For 12 point defects in crystals that contain aluminium, outward shift of the neighbours, defect formation energy, gap between filled and empty levels and maximum shift of a host atom were calculated with PBEsol, using Quantum ESPRESSO. The table gives the results.

| crystal | crystal structure | defect | mean outward shift of neighbours (Å) | defect formation energy (eV) | gap between filled and empty levels (eV) | max. shift of a host atom (Å) |
|---|---|---|---|---|---|---|
| Y3AlN4 | P-43m | N vacancy, cell of 31 atoms | 0.231 | 2.971 | 0.000 | 0.231 |
| La2AlFeO6 | R-3 | La vacancy, cell of 39 atoms | 0.191 | 8.541 | 0.027 | 0.234 |
| Sc2Al2InN5 | R-3m | In vacancy, cell of 39 atoms | 0.079 | 4.259 | 0.000 | 0.096 |
| Al3InAs3P | Amm2 | P-on-Al antisite (next to 4 As), cell of 32 atoms | 0.048 | 2.547 | 0.000 | 0.092 |
| AlGa2N3 | Imm2 | Ga-on-Al antisite, cell of 30 atoms | 0.048 | 1.756 | 2.319 | 0.049 |
| LiAlO2 | R-3m | O vacancy, cell of 27 atoms | 0.010 | 6.865 | 4.068 | 0.056 |
| AlInO3 | P6_3/mmc | O vacancy (3-fold site), cell of 29 atoms | 0.000 | 6.231 | 0.879 | 0.042 |
| LaYAl2O6 | R32 | O vacancy (6-fold site), cell of 39 atoms | -0.009 | 6.275 | 1.644 | 0.257 |
| Al2O3 | R-3 | O vacancy, cell of 39 atoms | -0.032 | 6.810 | 3.752 | 0.160 |
| Al2In2PN3 | Pm | Al-on-In antisite (next to 2 N and 2 P), −2.4% biaxial strain in the (001) plane, cell of 32 atoms | -0.206 | -3.019 | 0.000 | 0.221 |
| Al2SiO5 | P-1 | O vacancy (site 9 of 10), cell of 31 atoms | -0.217 | 6.167 | 4.055 | 0.218 |
| AlInP2 | P-4m2 | In vacancy, −1% biaxial strain in the (001) plane, cell of 31 atoms | -0.318 | 3.997 | 0.000 | 0.368 |

The N vacancy in Y3AlN4 has the largest outward shift of the neighbours in the table, 0.231 Å. The In vacancy in AlInP2 has the smallest, -0.318 Å. Here the gap between filled and empty levels varies without a clear connection to the outward shift of the neighbours. Of the crystals listed, 3 contain phosphorus. For them the outward shift of the neighbours averages -0.159 Å. The remaining crystals average 0.033 Å.

Neutral defects only. Exchanged atoms come from or go to the pure elements.